Using PBEsol in the unnamed plane-wave code, we calculated the Poisson's ratio and effective electron mass of 19 crystals of space group R3, and the results are listed below.

```
crystal        Poisson's ratio  electron mass (mₑ)
ScAlGaInO6               0.304                 0.3
MgZnGe2O6                0.303                 0.3
AlGa2InS6                0.332                 0.1
Na2TaNbO6                0.277                 0.6
Lu2AlGaO6                0.311                 0.4
MgZnSn2O6                0.321                 0.2
Ni3SO6                   0.311                 3.5
Mg2Zn3CdO6               0.367                 0.2
LuY3O6                   0.307                 0.5
LuAlIn2O6                0.308                 0.3
SrCa2Ga3Ge3H3            0.191                 0.3
YAl3O6                   0.271                 0.4
BaScAlB2O7               0.378                 0.6
YScGa2O6                 0.321                 0.4
AlGa5N6                  0.261                 0.2
KNaSb2O6                 0.261                 0.4
AlGaIn2S6                0.340                 0.1
ScAl3O6                  0.268                 2.4
MgZnSi2O6                0.282                 0.4
```

Knowing the effective electron mass of a crystal in this set tells you little about its Poisson's ratio. In the series MgZnSi2O6 0.282, MgZnGe2O6 0.303, MgZnSn2O6 0.321, only one element changes, moving down its group, and the Poisson's ratio rises at every step. At the top end of the Poisson's ratio range sits BaScAlB2O7 with 0.378, and at the bottom end sits SrCa2Ga3Ge3H3 with 0.191.